# Table of minimum direct gaps for crystals of space group Pm-3m

The minimum direct gaps of 8 crystals of space group Pm-3m are tabulated below. I obtained them from calculations with PBE0, carried out in VASP 6.6.1. All structures used here had already been relaxed with PBEsol. Unlike the calculated columns, the mean atomic mass needs nothing beyond the formula.

```
crystal,mean atomic mass (u),minimum direct gap (eV)
Mg3ZnO4,25.3,5.969
Sr4SeS3,65.7,3.977
Ba3GeSe4,100.1,2.418
K3AuO,66.1,2.265
Sr3GeSe4,81.4,2.245
ScGa3N4,38.8,2.040
Ca3GeSe4,63.6,1.984
Lu4PN3,96.6,0.602
```

Knowing the minimum direct gap of a crystal in this set tells me little about its mean atomic mass. I see a steady increase of the minimum direct gap in Ca3GeSe4 1.984 eV, Sr3GeSe4 2.245 eV, Ba3GeSe4 2.418 eV, where one element moves down its group from one crystal to the next.